Using the unnamed code with HISS, we calculated the density, band gap and volume per atom for 17 crystals that contain oxygen. The table shows what came out. Unlike the other columns, the mean atomic mass is not calculated here but taken from the formula.

<table>
<tr><th>crystal</th><th>structure</th><th>density (g/cm³)</th><th>band gap (eV)</th><th>mean atomic mass (u)</th><th>volume per atom (Å³)</th></tr>
<tr><td>BeO</td><td>wurtzite</td><td>3.072</td><td>11.0</td><td>12.5</td><td>6.76</td></tr>
<tr><td>Zr2SiGeO8</td><td>I-4m2</td><td>5.090</td><td>7.5</td><td>34.3</td><td>11.18</td></tr>
<tr><td>HfGeO4</td><td>I4_1/a</td><td>8.562</td><td>7.4</td><td>52.5</td><td>10.19</td></tr>
<tr><td>Y2O3</td><td>P-3m1</td><td>5.609</td><td>6.6</td><td>45.2</td><td>13.37</td></tr>
<tr><td>MgZnO2</td><td>P3m1</td><td>4.319</td><td>4.5</td><td>30.4</td><td>11.70</td></tr>
<tr><td>VSnO4</td><td>Cmmm</td><td>6.085</td><td>4.0</td><td>38.9</td><td>10.63</td></tr>
<tr><td>SrCaGe2O6</td><td>Pmma</td><td>5.847</td><td>3.7</td><td>36.9</td><td>10.48</td></tr>
<tr><td>Mg4ZnNi3O8</td><td>P-6m2</td><td>4.431</td><td>3.7</td><td>29.2</td><td>10.93</td></tr>
<tr><td>SrGeO3</td><td>cubic perovskite</td><td>6.435</td><td>3.4</td><td>41.6</td><td>10.75</td></tr>
<tr><td>La2NiO4</td><td>I4/mmm</td><td>7.133</td><td>3.2</td><td>57.2</td><td>13.32</td></tr>
<tr><td>AlGa2Au3O6</td><td>C2/m</td><td>10.206</td><td>2.1</td><td>71.1</td><td>11.57</td></tr>
<tr><td>AlInAu2O4</td><td>R-3m</td><td>9.802</td><td>1.9</td><td>75.0</td><td>12.70</td></tr>
<tr><td>Lu2TaN3O</td><td>Immm</td><td>10.713</td><td>1.8</td><td>84.1</td><td>13.04</td></tr>
<tr><td>BaSrPb2O6</td><td>Imm2</td><td>8.284</td><td>1.3</td><td>73.5</td><td>14.74</td></tr>
<tr><td>SrRu2O6</td><td>P-31m</td><td>5.346</td><td>0.0</td><td>42.9</td><td>13.31</td></tr>
<tr><td>La4Sn3PbO4</td><td>I4mm</td><td>6.973</td><td>0.0</td><td>98.6</td><td>23.47</td></tr>
<tr><td>VSnO2</td><td>R-3m</td><td>6.223</td><td>0.0</td><td>50.4</td><td>13.45</td></tr>
</table>

On the whole, the density goes up with the mean atomic mass: where the mean atomic mass is higher, the density tends to be higher too. La4Sn3PbO4 and AlGa2Au3O6 go against this. Although La4Sn3PbO4 has the higher mean atomic mass of the two, 98.6 u against 71.1 u, its density is lower, 6.973 g/cm³ against 10.206 g/cm³. The comparison between La4Sn3PbO4 and AlGa2Au3O6 is settled by volume. With 23.47 Å³ per atom against 11.57 Å³, the atoms of La4Sn3PbO4 are spread out enough that, despite their greater mass, its density ends up lower, since density is the mean atomic mass divided by the volume per atom. The density spans from 3.072 g/cm³ for BeO to 10.713 g/cm³ for Lu2TaN3O.